For 16 crystals that contain gold, the density, formation energy and minimum optical phonon frequency were calculated with PET-MAD-S 1.6+D3(BJ) using UPET, and the results are collected in the table below. Note the mean atomic mass column: it comes straight from the formula rather than from the calculations.

```
crystal	structure	mean atomic mass (u)	density (g/cm³)	formation energy (eV/atom)	min. optical phonon at Γ (cm⁻¹)
AuC2N3	Cmcm	43.84	5.4	0.3719	14
AgAu2PSe4	I-42m	106.08	7.3	0.0273	-34
AuSbS3	C2/c	82.98	6.1	-0.1383	-36
CuAuIBr	P3m1	116.83	7.5	-0.1793	-72
AgAuIBr	P3m1	127.91	7.3	-0.2534	-49
NaAuSe	P4/nmm	99.64	7.2	-0.4064	-64
GaCd2AuS4	I-42m	77.47	5.6	-0.6789	-45
AuBiCl4	Cmmm	91.29	5.3	-0.7640	-107
LiAuIBr	P3m1	102.68	5.9	-0.8325	-37
AuAsF4	Cmmm	57.98	6.0	-1.3602	-271
LuAuH2F2	R3m	68.66	7.9	-1.5578	-471
ScAuCl4	C2/m	63.95	4.3	-1.6205	-113
AuBiF4	Cmmm	80.32	7.1	-1.6721	-189
InAuF4	Cmmm	64.63	6.5	-1.8961	-63
GaAuF4	Cmmm	57.11	6.6	-2.0040	16
BaAuTeF	P4/nmm	120.22	8.4	-2.0993	-31
```

No clear trend links the formation energy to the minimum optical phonon frequency in these results.

Any negative entries in the phonon table should be read as imaginary frequencies. Where one appears, the structure is not stable in the form given.